The table lists 18 crystals of space group Cm that contain silicon. For each, it gives the minimum optical phonon frequency, bulk modulus and shear modulus. The values were calculated with PET-OMat-S in UPET 0.3.1.

```
crystal     min. optical phonon at Γ (cm⁻¹)  bulk modulus (GPa)  shear modulus (GPa)
Mo3Si5Ge                              148.5              193.63               154.77
W3Si5Ge                               114.3              206.75               151.45
Si2SnC3                               110.9              171.02               130.67
Ta3Si5Ge                              106.8              168.16               112.43
NbW3Si7Ge                              98.1              196.50               146.96
Ti3WSi8                                89.2              140.69                81.27
Ni7PtSi8                               78.7              166.32                62.44
Si3Pb2C5                               78.5              148.83               113.92
TaSi4C5                                76.0              199.60               115.37
Si5Ge4PbC2                             69.3               81.87                54.19
Si3GeSn                                64.2               66.10                43.75
HfTaSi3Ge                              61.3              136.19                66.45
Ni7IrSi8                               56.5              170.48                69.61
TiSiC2                                 56.4              175.60                68.50
ZrSi5Ge4C2                             44.4               87.74                38.50
SiGeSn2                                37.6               48.67                32.63
Si2GeSn5                               36.8               43.75                27.71
Si6Sn5C                                29.5               37.63                 8.40
```

The highest minimum optical phonon frequency belonged to Mo3Si5Ge. It came to 148.5 cm⁻¹. The lowest belonged to Si6Sn5C, at 29.5 cm⁻¹. Shear modulus and minimum optical phonon frequency tended to rise together. A higher shear modulus usually came with a higher minimum optical phonon frequency. TaSi4C5 went against this. Its shear modulus was higher than that of Ti3WSi8 (115.37 GPa against 81.27 GPa). Yet its minimum optical phonon frequency was lower: 76.0 cm⁻¹ against 89.2 cm⁻¹. The mean minimum optical phonon frequency was 100.5 cm⁻¹ for the 3 crystals that contain tungsten. It was 70.4 cm⁻¹ for all other crystals.